The table below lists the maximum shift of a host atom and outward shift of the neighbours of 18 germanium vacancies, all calculated with MACE-MPA-0 in MACE.

```json
[
  {"crystal": "SiGe2SnO8", "crystal structure": "Pmmm", "defect": "Ge vacancy (site 2 of 2), cell of 35 atoms", "max. shift of a host atom (Å)": 0.08, "mean outward shift of neighbours (Å)": 0.078},
  {"crystal": "Si2GeSn", "crystal structure": "Pmm2", "defect": "Ge vacancy, −2.4% biaxial strain in the (001) plane, cell of 31 atoms", "max. shift of a host atom (Å)": 0.47, "mean outward shift of neighbours (Å)": -0.245},
  {"crystal": "Si3Ge2", "crystal structure": "C2/m", "defect": "Ge vacancy (next to 3 Ge and 1 Si), cell of 29 atoms", "max. shift of a host atom (Å)": 0.40, "mean outward shift of neighbours (Å)": -0.331},
  {"crystal": "Cu3Ge", "crystal structure": "P6_3/mmc", "defect": "Ge vacancy, cell of 23 atoms", "max. shift of a host atom (Å)": 0.05, "mean outward shift of neighbours (Å)": -0.036},
  {"crystal": "Si3Ge3N8", "crystal structure": "Cc", "defect": "Ge vacancy (site 3 of 3), cell of 27 atoms", "max. shift of a host atom (Å)": 0.82, "mean outward shift of neighbours (Å)": 0.252},
  {"crystal": "Zr3Ag4Ge2", "crystal structure": "P-62m", "defect": "Ge vacancy, cell of 26 atoms", "max. shift of a host atom (Å)": 0.33, "mean outward shift of neighbours (Å)": -0.099},
  {"crystal": "SiGeO4", "crystal structure": "P2/c", "defect": "Ge vacancy, cell of 23 atoms", "max. shift of a host atom (Å)": 0.14, "mean outward shift of neighbours (Å)": 0.076},
  {"crystal": "WMoSi2Ge2", "crystal structure": "Amm2", "defect": "Ge vacancy (next to 2 Ge, 2 Mo, 3 Si and 3 W), cell of 35 atoms", "max. shift of a host atom (Å)": 0.21, "mean outward shift of neighbours (Å)": -0.046},
  {"crystal": "RuGe", "crystal structure": "CsCl type", "defect": "Ge vacancy, cell of 31 atoms", "max. shift of a host atom (Å)": 0.12, "mean outward shift of neighbours (Å)": 0.049},
  {"crystal": "Ge2TeS", "crystal structure": "Cm", "defect": "Ge vacancy (6-fold site), cell of 35 atoms", "max. shift of a host atom (Å)": 0.56, "mean outward shift of neighbours (Å)": 0.173},
  {"crystal": "SiGe15", "crystal structure": "P3m1", "defect": "Ge vacancy (site 10 of 15), cell of 47 atoms", "max. shift of a host atom (Å)": 0.43, "mean outward shift of neighbours (Å)": -0.349},
  {"crystal": "Ge7Sn", "crystal structure": "P3m1", "defect": "Ge vacancy (site 1 of 7), cell of 31 atoms", "max. shift of a host atom (Å)": 0.32, "mean outward shift of neighbours (Å)": -0.265},
  {"crystal": "Ge", "crystal structure": "P6_3/mmc", "defect": "Ge vacancy, +1.2% biaxial strain in the (0001) plane, cell of 35 atoms", "max. shift of a host atom (Å)": 0.29, "mean outward shift of neighbours (Å)": -0.284},
  {"crystal": "Ag2GeO3", "crystal structure": "Pmmn", "defect": "Ge vacancy, cell of 23 atoms", "max. shift of a host atom (Å)": 0.39, "mean outward shift of neighbours (Å)": 0.330},
  {"crystal": "GeO2", "crystal structure": "P3_121", "defect": "Ge vacancy, cell of 26 atoms", "max. shift of a host atom (Å)": 0.58, "mean outward shift of neighbours (Å)": -0.198},
  {"crystal": "Si5Ge3", "crystal structure": "Pm", "defect": "Ge vacancy (site 6 of 6), cell of 31 atoms", "max. shift of a host atom (Å)": 0.82, "mean outward shift of neighbours (Å)": 0.167},
  {"crystal": "GeSnC2", "crystal structure": "–", "defect": "Ge vacancy, sheet, cell of 31 atoms", "max. shift of a host atom (Å)": 0.18, "mean outward shift of neighbours (Å)": -0.013},
  {"crystal": "SiGe", "crystal structure": "P6_3/mmc", "defect": "Ge vacancy, cell of 31 atoms", "max. shift of a host atom (Å)": 0.30, "mean outward shift of neighbours (Å)": -0.234}
]
```

No clear pattern connects maximum shift of a host atom with outward shift of the neighbours across the table.